## A look at films that contain tellurium through their ionisation energy and band gap

For 8 films that contain tellurium, we calculated the ionisation energy and band gap with PBE, using SIESTA. The results are collected in the table that follows. The crystal structures used here had been relaxed beforehand with a different method, PBEsol.

| crystal | crystal structure | film | ionisation energy (eV) | band gap (eV) |
|---|---|---|---|---|
| Zn2HgTe2Se(11-20) | P3m1 | 8.6 Å | 5.1 | 1.61 |
| MgZnHgTe3(100) | Imm2 | 6.7 Å | 5.0 | 1.58 |
| MgZnTe2(11-20) | R3m | 4.4 Å | 5.6 | 2.99 |
| Mn3Cd2Te5(11-20) | R3m | 4.5 Å | 4.6 | 0.51 |
| Zn5TeSe2S2(11-20) | R3m | 7.9 Å | 5.5 | 2.35 |
| Cd3HgTe3Se(11-20) | R3m | 6.8 Å | 5.1 | 1.53 |
| IrSbTe(010) | Pca2_1 | 12.8 Å | 4.9 | 0.45 |
| Zn2TeS(11-20) | R3m | 8.1 Å | 5.5 | 2.20 |

- The highest ionisation energy belongs to MgZnTe2(11-20) (5.6 eV), while Mn3Cd2Te5(11-20) has the lowest (4.6 eV).
- Crystals with a larger band gap tend to have a higher ionisation energy as well.
- The tendency does not hold everywhere. Compared with Cd3HgTe3Se(11-20), MgZnHgTe3(100) has a larger band gap (1.58 eV against 1.53 eV) but a lower ionisation energy (5.0 eV against 5.1 eV).